### Table of density and volume per atom for crystals of space group I4_1/amd that contain oxygen

Calculations with r2SCAN+rVV10, carried out in VASP 6.6.1, gave the density and volume per atom of 8 crystals of space group I4_1/amd that contain oxygen shown in the table. The values of mean atomic mass were taken from the formulas and were not part of the computed results.

| crystal | density (g/cm³) | mean atomic mass (u) | volume per atom (Å³) |
|---|---|---|---|
| NaReO4 | 4.793 | 46 | 15.77 |
| LiAlO2 | 3.557 | 16 | 7.69 |
| NiO2 | 5.153 | 30 | 9.74 |
| CsReO4 | 5.141 | 64 | 20.62 |
| BiO2 | 7.641 | 80 | 17.46 |
| TiO2 | 3.886 | 27 | 11.38 |
| IrO2 | 10.204 | 75 | 12.16 |
| LaVO4 | 4.666 | 42 | 15.06 |

Crystals with a larger volume per atom generally had a higher mean atomic mass, although the trend was not strict. The trend was broken by NaReO4 and IrO2: although the volume per atom was larger for NaReO4 (15.77 Å³) than for IrO2 (12.16 Å³), the mean atomic mass of NaReO4 was lower, at 46 u against 75 u. The volume per atom ranged from 7.69 Å³ for LiAlO2 to 20.62 Å³ for CsReO4.